**Calculated volume per atom and density for crystals of four elements**

Listed here are 11 crystals of four elements together with their volume per atom and density, which were obtained from PET-OMat-S calculations in UPET. No calculation is involved in the mean atomic mass, which follows from the composition given by the formula.

<table>
<tr><th>crystal</th><th>volume per atom (Å³)</th><th>mean atomic mass (u)</th><th>density (g/cm³)</th></tr>
<tr><td>Li3CuB4C4 (P2/m)</td><td>8.0</td><td>15</td><td>3.05</td></tr>
<tr><td>Mg2VMnO6 (P4/mmm)</td><td>10.8</td><td>25</td><td>3.85</td></tr>
<tr><td>ZrSi5Ge3C3 (Pm)</td><td>15.7</td><td>40</td><td>4.28</td></tr>
<tr><td>GaInSbP (P3m1)</td><td>28.2</td><td>84</td><td>4.97</td></tr>
<tr><td>ZrNbSiB (R3m)</td><td>15.7</td><td>56</td><td>5.89</td></tr>
<tr><td>NbFeSn2O6 (P4/mmm)</td><td>13.1</td><td>48</td><td>6.11</td></tr>
<tr><td>ZrHf2TiO8 (Pmm2)</td><td>11.1</td><td>52</td><td>7.80</td></tr>
<tr><td>LiAl2CuPd4 (R-3m)</td><td>13.8</td><td>69</td><td>8.25</td></tr>
<tr><td>TaNiSiGe (Pmn2_1)</td><td>14.8</td><td>85</td><td>9.52</td></tr>
<tr><td>In3Co3Ni2Pd4 (P3m1)</td><td>14.9</td><td>89</td><td>9.92</td></tr>
<tr><td>HfTa2Nb2N5 (I4mm)</td><td>11.1</td><td>80</td><td>11.88</td></tr>
</table>

Of all entries, Li3CuB4C4 has the lowest density at 3.05 g/cm³, whereas HfTa2Nb2N5 reaches 11.88 g/cm³, the highest density listed. Moving to entries with a higher mean atomic mass, one usually finds that the density is higher as well. One deviation concerns GaInSbP and ZrHf2TiO8, where the mean atomic mass is higher for GaInSbP (84 u, compared with 52 u for ZrHf2TiO8) but the density of GaInSbP (4.97 g/cm³) is lower than that of ZrHf2TiO8 (7.80 g/cm³). For GaInSbP the mean atomic mass is higher than for ZrHf2TiO8, yet the density is lower. This follows from the volumes per atom, 28.2 Å³ for GaInSbP and 11.1 Å³ for ZrHf2TiO8: the extra room taken up by each atom of GaInSbP outweighs its greater mass. The crystals GaInSbP and TaNiSiGe have almost the same mean atomic mass, 84 u and 85 u, but clearly different values of density, 4.97 g/cm³ and 9.52 g/cm³.